Each row of the table corresponds to one of 12 films with (100) faces that contain phosphorus and gives its minimum direct gap, surface energy and electron affinity. The values were calculated with PBE using GPAW.

| crystal | crystal structure | film | minimum direct gap (eV) | surface energy (J/m²) | electron affinity (eV) |
|---|---|---|---|---|---|
| AlPO4(100) | I-4 | 7.6 Å | 3.7 | 1.1 | 4.689 |
| Li3PS4(100) | I-42m | 5.6 Å | 2.7 | 0.4 | 3.037 |
| KLi2PS4(100) | I-42m | 9.8 Å | 2.6 | 0.3 | 3.224 |
| Li3PSe2S2(100) | P-42_1m | 9.2 Å | 2.1 | 0.2 | 3.891 |
| AlIn2AsP2(100) | Imm2 | 4.2 Å | 2.0 | 0.5 | 3.595 |
| Al5P4N(100) | Imm2 | 7.5 Å | 1.6 | 0.8 | 4.153 |
| Li3PSe4(100) | I-42m | 14.9 Å | 1.4 | 0.3 | 4.009 |
| Al3AsP2(100) | Imm2 | 11.8 Å | 1.4 | 0.8 | 4.405 |
| In3AsP2(100) | I-4m2 | 8.5 Å | 1.0 | 0.5 | 4.060 |
| In5AsP4(100) | Imm2 | 6.4 Å | 0.8 | 0.6 | 4.479 |
| In5SbAs2P2(100) | Imm2 | 6.6 Å | 0.8 | 0.5 | 4.389 |
| Al2Ga3AsP4(100) | Imm2 | 5.9 Å | 0.8 | 0.8 | 4.875 |

Looking at the surface energy and the electron affinity side by side, the two tend to increase together: a higher surface energy mostly comes with a larger electron affinity. Set against Li3PSe2S2(100), Li3PS4(100) breaks the pattern: with 0.4 J/m² its surface energy is higher than the 0.2 J/m² of Li3PSe2S2(100), but with 3.037 eV its electron affinity is smaller than the 3.891 eV of Li3PSe2S2(100). A further exception is AlIn2AsP2(100), which has a higher surface energy than Li3PSe4(100) (0.5 J/m² against 0.3 J/m²), yet its electron affinity, at 3.595 eV, is smaller than that of Li3PSe4(100), which is 4.009 eV.